# Table of electron affinity and ionisation energy for films with (001) faces

The table lists electron affinity and ionisation energy for 9 films with (001) faces, calculated with PBEsol in Quantum ESPRESSO 7.5. These calculations start from structures that had already been relaxed with PBE.

```
crystal         crystal structure              film  electron affinity (eV)  ionisation energy (eV)
SiO2(001)                P4_12_12             8.9 Å                    4.64                    8.16
HfSiO4(001)                I4_1/a            10.5 Å                    2.87                    7.47
ScTaO4(001)                  P2/c             5.2 Å                    3.91                    6.86
KF(001)                 rock salt             8.1 Å                    0.79                    6.04
Sr2ZrHfO6(001)             P2_1/c            11.7 Å                    2.15                    5.82
RhO2(001)                  rutile             6.2 Å                    5.45                    5.55
Ge(001)                   diamond  14.4 Å, H-capped                    4.11                    4.58
SnSe(001)               rock salt             6.0 Å                    3.56                    4.25
ScN(001)                rock salt             6.8 Å                    3.48                    3.58
```

Of all entries, RhO2(001) has the largest electron affinity (5.45 eV) and KF(001) the smallest electron affinity (0.79 eV). Sorting the crystals by electron affinity leaves the ionisation energies without a clear trend.